### Crystals of space group P-4m2 that contain antimony: maximum zone-centre phonon frequency without LO shift, lattice parameter a, minimum optical phonon frequency and formation energy

For 6 crystals of space group P-4m2 that contain antimony the maximum zone-centre phonon frequency without LO shift, lattice parameter a, minimum optical phonon frequency and formation energy were computed with WC, using SIESTA, and the results are listed below.

| crystal | max. phonon at Γ, no LO shift (cm⁻¹) | a (Å) | min. optical phonon at Γ (cm⁻¹) | formation energy (eV/atom) |
|---|---|---|---|---|
| LiInSnSb2 | 254.01 | 4.650 | 29.96 | -0.010 |
| In4Sb3P | 275.54 | 4.513 | 33.71 | -0.068 |
| In2SbP | 279.23 | 4.405 | 45.73 | -0.092 |
| LiAgSnSb2 | 276.46 | 4.748 | 29.74 | -0.101 |
| LiHgSnSb2 | 263.10 | 4.961 | 31.76 | -0.104 |
| AlInSbP | 375.77 | 4.263 | 44.48 | -0.182 |

On the whole, the minimum optical phonon frequency goes down as the lattice parameter a goes up: where the lattice parameter a is larger, the minimum optical phonon frequency is usually lower. An example that does not fit is In2SbP against AlInSbP: 4.405 Å against 4.263 Å in lattice parameter a, but 45.73 cm⁻¹ against 44.48 cm⁻¹ in minimum optical phonon frequency, so the minimum optical phonon frequency of In2SbP is higher. LiHgSnSb2 has the largest lattice parameter a, at 4.961 Å, while AlInSbP has the smallest, at 4.263 Å.